Calculated values of the basal-plane lattice thermal conductivity at 300 K and Young's modulus for 15 crystals of three elements are collected in the table. The calculations used PET-MAD-S 1.6+D3(BJ) in UPET 0.3.1.

```
crystal	structure	basal-plane lattice thermal conductivity at 300 K (W/(m K))	Young's modulus (GPa)
Cd3Hg2Te5	R3m	1	28
InAsS4	I-4	3	31
Mg3Te2Se	I-4m2	12	40
GaAsS4	I-4	5	42
Mg3Te2S	I-4m2	12	43
Zn2Cd3Te5	R3m	4	44
MgZnSe2	P3m1	16	57
In6As5P	P3m1	21	69
AlGa2Sb3	I-4m2	41	70
GaAlP2	P3m1	64	124
ScInO3	R32	11	204
GePbC2	P-4m2	90	210
Ga3In2N5	I-4m2	94	213
TiSiC2	R3m	175	257
AlInO3	R32	10	260
```

At the top of the range of basal-plane lattice thermal conductivity at 300 K is TiSiC2 with 175 W/(m K). At the bottom is Cd3Hg2Te5 with 1 W/(m K). On the whole, the basal-plane lattice thermal conductivity at 300 K is higher where the Young's modulus is higher.

Compare AlInO3 with AlGa2Sb3. The Young's modulus of AlInO3 is higher (260 GPa against 70 GPa), while its basal-plane lattice thermal conductivity at 300 K is lower (10 W/(m K) against 41 W/(m K)). TiSiC2 and AlInO3 have nearly the same Young's modulus (257 GPa and 260 GPa), but clearly different values of basal-plane lattice thermal conductivity at 300 K: 175 W/(m K) and 10 W/(m K).